Tabulated are calculated density and density of states near the Fermi level (BEEF-vdW, VASP 6.6.1) for 14 crystals of three elements. Unlike the other columns, the mean atomic mass is fixed by the formula alone.

| crystal | density (g/cm³) | mean atomic mass (u) | DOS within 0.2 eV of the Fermi level (states/eV per atom) |
|---|---|---|---|
| Ti4C3O (R-3m) | 4.9 | 30.44 | 0.38 |
| Al4NiCu (C2/m) | 4.5 | 38.36 | 0.41 |
| AlGaCo2 (P4/mmm) | 7.5 | 53.64 | 0.63 |
| SrNi2O3 (Cmmm) | 5.2 | 42.17 | 0.68 |
| NiPtMo2 (Pmm2) | 12.7 | 111.42 | 0.85 |
| TaMoSi (P-62m) | 10.9 | 101.66 | 0.36 |
| MgHf3N4 (Pm-3m) | 11.2 | 76.98 | 0.15 |
| Zr4C3O (R-3m) | 6.6 | 52.12 | 0.34 |
| Ti3Te5Se (R3) | 5.7 | 95.62 | 0.48 |
| Hf4C3O (R-3m) | 12.7 | 95.75 | 0.29 |
| HfMo2C3 (P-3m1) | 10.2 | 67.74 | 0.54 |
| PtIrSi2 (Pmc2_1) | 12.3 | 110.87 | 0.16 |
| TaPt2Mo5 (P-4m2) | 13.5 | 131.36 | 1.14 |
| AgPtMo2 (Pmm2) | 12.8 | 123.71 | 0.62 |

The density of states near the Fermi level ranges from 0.15 states/eV per atom for MgHf3N4 to 1.14 states/eV per atom for TaPt2Mo5. Mean atomic mass and density of states near the Fermi level show no clear relation in this table. The mean atomic mass barely separates NiPtMo2 (111.42 u) from PtIrSi2 (110.87 u), whereas the density of states near the Fermi level does: 0.85 states/eV per atom against 0.16 states/eV per atom. Down the group, the density of states near the Fermi level falls at each step: Ti4C3O 0.38 states/eV per atom, Zr4C3O 0.34 states/eV per atom, Hf4C3O 0.29 states/eV per atom. The mean density of states near the Fermi level is 0.70 states/eV per atom for the 5 crystals that contain molybdenum and 0.39 states/eV per atom for all others.